This table covers 19 crystals that contain gallium. Their minimum optical phonon frequency and elastic constant C44 were calculated with PET-MAD-S 1.6 using UPET 0.3.1.

```
crystal,structure,min. optical phonon at Γ (cm⁻¹),C44 (GPa)
AlGa4N5,I-4,197.47,167
Ga2O3,R-3c,157.68,82
ScAlGaN3,I4mm,146.22,195
Ga2CS,P3m1,107.70,37
Sc4GaN5,R-3m,98.13,121
Ga2Pd,I4/mcm,75.23,34
Sc4GaN5,I4/m,71.64,161
Al2GaSbP2,P3m1,62.87,35
Li2Ga4PtRh,R-3m,61.04,26
AlGa2As2P,P3m1,59.06,38
Ga3SbAs2,P3m1,50.69,33
Ga3InSb4,P-4m2,43.84,34
GaIn2BiP2,P3m1,40.09,25
Al3Ga2Sb2As3,R3m,39.68,32
AlGa3Bi2As2,P3m1,32.53,26
Al2GaInSb4,R3m,31.11,21
Ga4CdSb4Se,R3m,30.62,23
Ca2Ga3Pb3,P-4m2,24.01,13
Y2Sc5GaN8,P4/mmm,-157.31,137
```

In this set the elastic constant C44 is highest for ScAlGaN3 (195 GPa) and lowest for Ca2Ga3Pb3 (13 GPa). A higher elastic constant C44 goes, on the whole, with a higher minimum optical phonon frequency. Against the trend, Y2Sc5GaN8 combines a higher elastic constant C44 than Li2Ga4PtRh (137 GPa versus 26 GPa) with a lower minimum optical phonon frequency (-157.31 cm⁻¹ versus 61.04 cm⁻¹). Averaged over the 5 crystals that contain nitrogen, the elastic constant C44 is 156 GPa, against 33 GPa for the rest.

In the phonon table, a negative frequency denotes an imaginary mode. Such a mode shows that the structure is not stable in this form.